# Mean nearest-neighbour distance, formation energy and density of crystals of space group P3m1 that contain selenium

All values below are calculated results, not measurements: mean nearest-neighbour distance, formation energy and density of 8 crystals of space group P3m1 that contain selenium, obtained with r2SCAN+D3(BJ) using VASP.

```
crystal      mean nearest-neighbour distance (Å)  formation energy (eV/atom)  density (g/cm³)
Bi8PSe3                                     3.00                       −0.06             9.02
ZrHf2Te2Se4                                 2.74                       −1.36             6.99
Sn5TeSe8S                                   2.72                       −0.41             5.78
GaInTeSe2                                   2.71                       −0.45             6.14
NbWTeSe3                                    2.60                       −0.66             7.92
HfPt3Te4Se4                                 2.59                       −0.57             8.85
ReMo3Se3S5                                  2.44                       −0.77             6.46
SnSeO                                       2.40                       −0.87             6.58
```

Of all entries, Bi8PSe3 has the highest density, at 9.02 g/cm³. Sn5TeSe8S has the lowest, at 5.78 g/cm³. Density and mean nearest-neighbour distance show no clear relation in this table.